We use UPET with PET-MAD-S 1.6+D3(BJ) to calculate the formation energy and lattice parameter c of 6 crystals of space group P2/m that contain nitrogen. The table shows the results.

```
crystal,formation energy (eV/atom),c (Å)
YSc5N6,-2.235,7.86
YSc2Al3N6,-1.613,7.66
YAl5N6,-1.468,7.26
YSc2InN4,-1.648,5.70
YSc2GaN4,-1.637,5.65
YSc2AlN4,-1.869,5.56
```

YAl5N6 has the highest formation energy in the table (-1.468 eV/atom), and YSc5N6 has the lowest formation energy (-2.235 eV/atom). For this set of crystals, knowing the formation energy tells us little about the lattice parameter c.

With a formation energy of -1.613 eV/atom for YSc2Al3N6 and -1.637 eV/atom for YSc2GaN4, the two crystals are almost equal in this respect, yet the lattice parameter c is 7.66 Å for YSc2Al3N6 and 5.65 Å for YSc2GaN4. Here only one element changes, each time to the one below it in the same group, and the formation energy goes up at some steps and down at others (YSc2AlN4 -1.869 eV/atom, YSc2GaN4 -1.637 eV/atom, YSc2InN4 -1.648 eV/atom). The calculations leave open whether each crystal can be made. Some of them are known only on paper.